The table below lists the density and minimum optical phonon frequency of 13 crystals that contain silicon, all calculated with PBE in the unnamed plane-wave code.

```
crystal       structure  density (g/cm³)  min. optical phonon at Γ (cm⁻¹)
MnAlNiSi          F-43m              6.1                              237
NbSiO4             Cmmm              5.2                              162
Pt2Si      antifluorite             14.7                              154
ZrSi3O8            P2/m              4.5                              139
Ru2SiGe          P4/mmm              9.4                              127
ZrSi2N4           I-42d              4.5                              113
CoIrSi2            P2_1             10.4                              104
GaCuSiO4             Cc              4.5                               84
Cd2SiO4            Pbam              6.7                               80
ZrPtSi             Pnma             10.5                               75
PtIrSi2          Pmn2_1             12.4                               58
ZnHgSiTe4           I-4              5.7                               39
NbSi               Cmmm              6.3                              -83
```

Of the crystals listed, 3 contain platinum. Their mean density is 12.5 g/cm³, while the others have a mean of 6.3 g/cm³. For these crystals, density and minimum optical phonon frequency do not follow each other in any clear way.

Negative values in the phonon frequency table are imaginary frequencies. Where they appear, the structure is not stable as given.